The table lists the band gap and effective electron mass of 8 crystals that contain sulfur, calculated with MVS in VASP 6.6.1. Structural relaxation preceded these calculations and was performed with HSE06. The mean atomic mass is determined by the formula and requires no calculation.

| crystal | mean atomic mass (u) | band gap (eV) | electron mass (mₑ) |
|---|---|---|---|
| Zn2SeS (P-4m2) | 60.4 | 2.9 | 0.19 |
| Ag2HgSiTe3S (Cm) | 107.4 | 1.4 | 0.21 |
| AlAuS2 (I-42d) | 72.0 | 1.9 | 0.24 |
| Al2CuAuS4 (I-4) | 55.3 | 2.2 | 0.25 |
| Ag3Te2C3SN3 (Cm) | 57.4 | 2.7 | 0.49 |
| GeSnS4 (I-4) | 53.3 | 3.3 | 0.51 |
| Be4SO3 (Imma) | 14.5 | 5.1 | 0.55 |
| Be8S7O (Imm2) | 19.5 | 3.5 | 0.63 |

- The effective electron mass ranges from 0.19 mₑ for Zn2SeS to 0.63 mₑ for Be8S7O.
- The table shows a tendency for the mean atomic mass and the effective electron mass to vary in opposite directions.
- Contrary to this tendency, the effective electron mass of Ag2HgSiTe3S (0.21 mₑ) is larger than that of Zn2SeS (0.19 mₑ), even though the mean atomic mass of Ag2HgSiTe3S (107.4 u) is higher than that of Zn2SeS (60.4 u).